Calculated lattice parameter b and lattice parameter a for crystals of space group Ccc2

I calculated the lattice parameter b and lattice parameter a of 6 crystals of space group Ccc2 with PBEsol, using VASP 6.6.1, and the values are collected in the table below.

| crystal | b (Å) | a (Å) |
|---|---|---|
| Li2Sn2O5 | 16.63 | 6.2471 |
| Li2Ge2O5 | 15.33 | 5.9680 |
| Li2Si2O5 | 14.69 | 5.8330 |
| CuSn2Pb2 | 11.98 | 6.4948 |
| AuSn2Pb2 | 11.87 | 6.6864 |
| AgSn2Pb2 | 11.74 | 6.7190 |

I get the largest lattice parameter a for AgSn2Pb2 (6.7190 Å) and the smallest lattice parameter a for Li2Si2O5 (5.8330 Å). I see a general trend: a larger lattice parameter b usually comes with a smaller lattice parameter a. Li2Sn2O5 and Li2Si2O5 don't fit the trend. Although Li2Sn2O5 has the larger lattice parameter b (16.63 Å versus 14.69 Å), its lattice parameter a is larger: 6.2471 Å against 5.8330 Å. When only one element is replaced by the next one down its group, I see the lattice parameter a increase each time: Li2Si2O5 5.8330 Å, Li2Ge2O5 5.9680 Å, Li2Sn2O5 6.2471 Å.